Computed values for crystals that contain tantalum: Young's modulus, longitudinal speed of sound and Debye temperature

Each row of the table is one of 9 crystals that contain tantalum. The Young's modulus, longitudinal speed of sound and Debye temperature are given for each. The calculations used HSE06 and were run in the unnamed code.

| crystal | structure | Young's modulus (GPa) | longitudinal speed of sound (km/s) | elastic Debye temperature (K) |
|---|---|---|---|---|
| Sc2TaNbO8 | P2 | 206 | 7.1 | 537 |
| TaNbIn2O8 | P2 | 196 | 6.3 | 465 |
| Ta2NbSiC4 | P3m1 | 239 | 6.3 | 464 |
| TaNbN | P4/nmm | 315 | 6.0 | 443 |
| TaAlCu2 | P4/mmm | 199 | 5.1 | 385 |
| TaRuGe | P-6m2 | 266 | 5.4 | 376 |
| TaCu2 | P6/mmm | 222 | 4.8 | 365 |
| Ta4NiPt | I422 | 295 | 4.9 | 343 |
| TaV2 | cubic Laves | 31 | 4.7 | 138 |

For TaNbN the Young's modulus is 315 GPa. No crystal in the table goes above that. For TaV2 it is 31 GPa, and none goes below. In this table, knowing the longitudinal speed of sound of a crystal tells you little about its Young's modulus. The two are not clearly linked.

Keep in mind that not every crystal here has been made. Some exist only on paper, and the calculations cannot tell which.